Here we report the distance to the site's neighbours, change in volume per atom and maximum gap near the Fermi level for 14 nitrogen-doped crystals, all calculated with GFN1-xTB using tblite 0.8.0.

```
crystal   crystal structure                                                               defect  mean distance to neighbours (Å)  change in volume (%)  max. gap near the Fermi level (eV)
WMo3S8                 Pmm2                                            N-doped, cell of 24 atoms                           1.9983                 -1.29                               0.254
WMoS4                 P-6m2                                            N-doped, cell of 24 atoms                           2.0032                 -1.25                               0.223
W2SeS3                 P3m1                                            N-doped, cell of 24 atoms                           2.0152                 -1.18                               0.630
W3MoS8                 Pmm2                                            N-doped, cell of 24 atoms                           2.0041                 -0.97                               0.565
W4Se5S3                P3m1                                            N-doped, cell of 36 atoms                           2.0086                 -0.84                               0.785
WMoSe2S2               P3m1                                            N-doped, cell of 36 atoms                           1.9908                 -0.72                               0.514
Si5SnC6                P3m1                                            N-doped, cell of 36 atoms                           1.9414                 -0.51                               1.767
Si4SnC5               I-4m2                                            N-doped, cell of 50 atoms                           1.9389                 -0.44                               1.864
SiC                   I-4m2     N-doped, +1% biaxial strain in the (001) plane, cell of 32 atoms                           1.9287                 -0.32                               1.784
WSeS                  P-3m1  N-doped, +1.5% biaxial strain in the (0001) plane, cell of 24 atoms                           2.0142                 -0.26                               0.276
WS2                P6_3/mmc    N-doped, +2% biaxial strain in the (0001) plane, cell of 24 atoms                           2.0137                 -0.18                               0.557
C                   diamond                                            N-doped, cell of 54 atoms                           1.5692                  0.44                               5.793
SiGe5C6                P31m                                            N-doped, cell of 36 atoms                           2.0707                  1.04                               2.002
GeC                    P3m1                                            N-doped, cell of 40 atoms                           2.1026                  1.17                               1.851
```

A larger change in volume per atom generally goes with a larger maximum gap near the Fermi level in this table. N-doped WSeS breaks the pattern relative to N-doped W4Se5S3. Its change in volume per atom is larger (-0.26 % against -0.84 %), while its maximum gap near the Fermi level is smaller (0.276 eV against 0.785 eV). A further exception involves N-doped WS2 and N-doped Si5SnC6. N-doped WS2 has the larger change in volume per atom (-0.18 % against -0.51 %), but its maximum gap near the Fermi level is smaller (0.557 eV against 1.767 eV). For the 8 crystals that contain sulfur, the maximum gap near the Fermi level averages 0.476 eV, compared with 2.510 eV for the rest. N-doped C has the largest maximum gap near the Fermi level in the table, at 5.793 eV, and N-doped WMoS4 has the smallest, at 0.223 eV.